For 9 crystals of space group I4_1md, the elastic constant C13, Debye temperature, lattice parameter c and elastic constant C44 were calculated with r2SCAN, using GPAW. The values are collected below.

| crystal | C13 (GPa) | elastic Debye temperature (K) | c (Å) | C44 (GPa) |
|---|---|---|---|---|
| TaAs | 127 | 366 | 11.739 | 94.54 |
| NbS | 124 | 519 | 11.308 | 100.66 |
| WP | 174 | 442 | 11.186 | 121.18 |
| TaS | 145 | 397 | 11.204 | 103.18 |
| LaAlGe | 50 | 345 | 14.779 | 58.25 |
| Ga2TeS2 | 15 | 255 | 10.253 | 23.86 |
| NbP | 127 | 552 | 11.461 | 108.25 |
| Ga2TeSe2 | 12 | 210 | 10.821 | 20.26 |
| NbAs | 116 | 441 | 11.765 | 90.14 |

The Debye temperature is highest for NbP (552 K) and lowest for Ga2TeSe2 (210 K). Sorting by Debye temperature roughly sorts by elastic constant C44 as well, in the same direction. One case against the tendency: NbS has a Debye temperature of 519 K and WP one of 442 K, but the elastic constant C44 of NbS (100.66 GPa) is lower than that of WP (121.18 GPa).